## Crystals of space group Immm: calculated density and mean nearest-neighbour distance

The density and mean nearest-neighbour distance of 8 crystals of space group Immm are listed in the table below. All values were calculated at the PBE level with SIESTA.

\begin{tabular}{lrr}
\hline
crystal & density (g/cm³) & mean nearest-neighbour distance (Å) \\
\hline
LaMg2 & 3.70 & 3.25 \\
Ni2Ru3Si10 & 5.33 & 2.38 \\
Si3GeO8 & 4.61 & 1.79 \\
Hf3SiO8 & 8.26 & 1.93 \\
Ni2Mo & 9.62 & 2.54 \\
GeSn3O8 & 6.33 & 2.01 \\
Ti2VC3 & 5.17 & 2.13 \\
SiSn3S8 & 3.83 & 2.44 \\
\hline
\end{tabular}

No clear relation between the mean nearest-neighbour distance and the density is apparent in this table.